This page collects calculated ionisation energy, electron affinity and minimum direct gap for 9 films with (11-20) faces. The calculations used PBEsol as implemented in ABINIT.

| crystal | crystal structure | film | ionisation energy (eV) | electron affinity (eV) | minimum direct gap (eV) |
|---|---|---|---|---|---|
| TaAgO3(11-20) | R-3c | 5.5 Å | 5.6 | 3.5 | 2.5 |
| CsNbF6(11-20) | R-3 | 12.0 Å | 9.5 | 4.0 | 5.5 |
| Be4CdSe2S3(11-20) | R3m | 3.6 Å | 6.5 | 3.2 | 3.2 |
| ZnHg4Se5(11-20) | R3m | 8.5 Å | 5.4 | 4.7 | 0.7 |
| ZrSiC2(11-20) | R3m | 9.9 Å | 3.7 | 2.9 | 0.9 |
| Hg2SeS(11-20) | P3m1 | 8.5 Å | 5.6 | 4.7 | 0.9 |
| GaAlN2(11-20) | P3m1 | 6.3 Å | 5.9 | 3.6 | 2.3 |
| LiNbO3(11-20) | R3c | 5.1 Å | 6.4 | 2.8 | 3.6 |
| ZnHgO2(11-20) | P3m1 | 8.3 Å | 6.2 | 5.2 | 1.0 |

There is a general tendency for the ionisation energy to be higher in crystals where the minimum direct gap is larger. TaAgO3(11-20) goes against this tendency. Its minimum direct gap is larger than that of ZnHgO2(11-20) (2.5 eV against 1.0 eV), yet its ionisation energy is lower (5.6 eV against 6.2 eV). The minimum direct gap is largest for CsNbF6(11-20) and smallest for ZnHg4Se5(11-20), with values of 5.5 eV and 0.7 eV. Crystals that contain mercury (3 of them) average 0.9 eV in minimum direct gap, compared with 3.0 eV for the remaining entries.